The table covers 7 crystals that contain silicon. Their mean nearest-neighbour distance, formation energy and Fermi velocity were obtained from calculations with PBE in GPAW.

```
crystal,mean nearest-neighbour distance (Å),formation energy (eV/atom),mean Fermi velocity (×10⁵ m/s)
SiSn (rock salt),2.82,0.340,12.64
InSi (rock salt),2.81,0.420,12.05
NiSi2 (I4/mmm),2.34,0.023,6.20
Hf2SiC (R-3m),2.42,-0.730,5.80
SiSn2Pb (P3m1),2.71,0.232,4.21
CoSi2 (P6/mmm),2.44,0.320,3.55
TiVSi2 (Cmmm),2.53,-0.401,3.31
```

In the table, NiSi2 has the smallest mean nearest-neighbour distance, 2.34 Å, and SiSn the largest, 2.82 Å. The formation energy follows the mean nearest-neighbour distance in most cases: a larger mean nearest-neighbour distance, a higher formation energy. SiSn and InSi do not follow this: SiSn has the larger mean nearest-neighbour distance (2.82 Å against 2.81 Å), but its formation energy is lower (0.340 eV/atom against 0.420 eV/atom).